# Results for crystals of space group P4/mmm (band gaps)

I calculated the band gaps of 9 crystals of space group P4/mmm with LDA, using SIESTA, and the values are collected in the table below. The structures themselves come from an earlier relaxation with r2SCAN. Unlike the other columns, the mean atomic mass needs no calculation. The formula determines it.

\begin{tabular}{lrr}
\hline
crystal & band gap (eV) & mean atomic mass (u) \\
\hline
NbMo3 & 0.0 & 95.2 \\
SrCaTi2O6 & 1.8 & 31.9 \\
Zr3SnPb2O9 & 2.1 & 63.4 \\
Ba2HfTiO6 & 1.7 & 59.7 \\
LiHf2AlO6 & 0.0 & 48.7 \\
TaMo3 & 0.0 & 117.2 \\
Sr2NbAlO6 & 0.4 & 39.1 \\
Sr2HfSnO6 & 2.4 & 56.8 \\
CaNiO2 & 0.0 & 32.7 \\
\hline
\end{tabular}

I averaged the band gap separately: 1.5 eV for the 3 crystals that contain strontium, and 0.6 eV for the rest. As far as I can tell, knowing the band gap of a crystal in this set tells you little about its mean atomic mass.